**Distance to the site's neighbours and maximum gap near the Fermi level computed for a set of point defects in crystals that contain phosphorus**

We report the distance to the site's neighbours and maximum gap near the Fermi level of 15 point defects in crystals that contain phosphorus. All values were computed with PBEsol in the unnamed plane-wave code.

```
crystal,crystal structure,defect,mean distance to neighbours (Å),max. gap near the Fermi level (eV)
KMgP,Cmme,"Ba-doped, −4.5% biaxial strain in the (110) plane, cell of 24 atoms",3.49,1.527
SrCd2AsP,P4mm,25% Ag,2.85,0.506
Ga3InP4,Amm2,"Te-doped, cell of 32 atoms",2.71,1.004
Al2GaAs2P,Cm,"Te-doped, cell of 36 atoms",2.68,1.322
Al2AsP,Pm,"Te-doped, cell of 48 atoms",2.66,1.141
Al4Ga3P7,R3m,"Pb-doped, cell of 42 atoms",2.66,0.955
Ti2AlPt2P,R3m,"Au-doped, cell of 24 atoms",2.61,0.665
GaP,zinc blende,3.7% Bi,2.59,1.243
Ga2AsP,P-4m2,5% Hg,2.53,0.858
AlIn3P4,P-43m,"Hg-doped, cell of 32 atoms",2.52,0.908
AlGa2SbP2,Imm2,"Ge-doped, −2.25% biaxial strain in the (001) plane, cell of 30 atoms",2.51,0.490
Ga3B4P7,I-4m2,12.5% Sn,2.45,0.208
CdSnP2,I-42d,"Ag-doped, cell of 32 atoms",2.45,0.313
Mg2PN3,Cmc2_1,"Na-doped, cell of 48 atoms",2.27,3.519
AlPO4,I-4,"Ga-doped, −1% biaxial strain in the (001) plane, cell of 48 atoms",1.82,5.573
```

Ga-doped AlPO4 has the largest maximum gap near the Fermi level in the table, at 5.573 eV. Ga3B4P7 with 12.5% Sn has the smallest, at 0.208 eV. The distance to the site's neighbours and the maximum gap near the Fermi level show no clear relation in this table.